The following table gives lattice parameter a, density of states near the Fermi level and density for 7 crystals of the CsCl type. These are calculated values, obtained with VASP 6.6.1 at the PBEsol+U level.

```
crystal  a (Å)  DOS within 0.2 eV of the Fermi level (states/eV per atom)  density (g/cm³)
ThLa      4.00                                                       2.04              9.6
ThY       3.95                                                       1.55              8.6
LiAg      3.10                                                       0.30              6.4
MgCd      3.45                                                       0.34              5.5
MnAl      2.91                                                       1.02              5.5
TiAl      3.16                                                       1.16              4.0
MgSc      3.56                                                       1.24              2.5
```

Crystals whose density of states near the Fermi level is higher mostly show a larger lattice parameter a as well. Compare MnAl with LiAg: density of states near the Fermi level 1.02 states/eV per atom against 0.30 states/eV per atom, lattice parameter a 2.91 Å against 3.10 Å. Here the higher density of states near the Fermi level comes with a smaller lattice parameter a, contrary to the tendency. At the top of the range for lattice parameter a is ThLa, with 4.00 Å. At the bottom is MnAl, with 2.91 Å.